**Calculated transverse speed of sound and lattice parameter c of crystals of space group Pnnm**

Calculated values of transverse speed of sound and lattice parameter c are given for 6 crystals of space group Pnnm. All calculations were carried out in UPET 0.3.1 at the PET-MAD-S 1.6+D3(BJ) level.

```
crystal  transverse speed of sound (km/s)   c (Å)
RuSb2                                3.08  3.1845
FeP2                                 5.16  2.6768
RuAs2                                3.76  2.9823
InS                                  2.05  3.9600
RuP2                                 4.53  2.8681
OsP2                                 4.28  2.9032
```

Ordering the table by transverse speed of sound reproduces the ordering by lattice parameter c exactly, read from the other end. For the subset of 3 crystals that contain phosphorus, the average transverse speed of sound amounts to 4.66 km/s, whereas the other crystals average 2.96 km/s.